**Density of states near the Fermi level and net spin moment per atom of crystals of two elements**

Each row gives one of 15 crystals of two elements, with the density of states near the Fermi level and net spin moment per atom calculated with PBE in GPAW. Before these calculations, the structures had been relaxed with PBEsol.

\begin{tabular}{lrr}
\hline
crystal & DOS within 0.2 eV of the Fermi level (states/eV per atom) & net moment per atom (μB) \\
\hline
FeCu (P4/mmm) & 0.6 & 1.22 \\
Mn3Se2 (P4mm) & 0.7 & 1.15 \\
HfFe2 (cubic Laves) & 0.8 & 0.99 \\
FePd (R-3m) & 0.8 & 1.57 \\
CoGe (R-3m) & 0.8 & 0.09 \\
VSe (NiAs type) & 0.8 & 1.04 \\
FePt (I4\_1/amd) & 0.9 & 1.63 \\
TiGa2 (P6/mmm) & 0.9 & 0.11 \\
CoCu (Cmmm) & 1.0 & 0.80 \\
Fe2As (P4/nmm) & 1.0 & 1.06 \\
LuNi5 (P6/mmm) & 1.1 & 0.18 \\
Fe4N (P-43m) & 1.2 & 1.42 \\
Co2Rh (I4/mcm) & 1.2 & 1.34 \\
VFe (CsCl type) & 1.3 & 0.37 \\
Ni2Pt (I4/mmm) & 1.5 & 0.54 \\
\hline
\end{tabular}

The largest net spin moment per atom is found for FePt and the smallest for CoGe, with 1.63 μB and 0.09 μB. Across these crystals, the net spin moment per atom gives no clear guide to the density of states near the Fermi level. Averaged over the 7 crystals that contain iron, the net spin moment per atom is 1.18 μB, against 0.66 μB for the rest.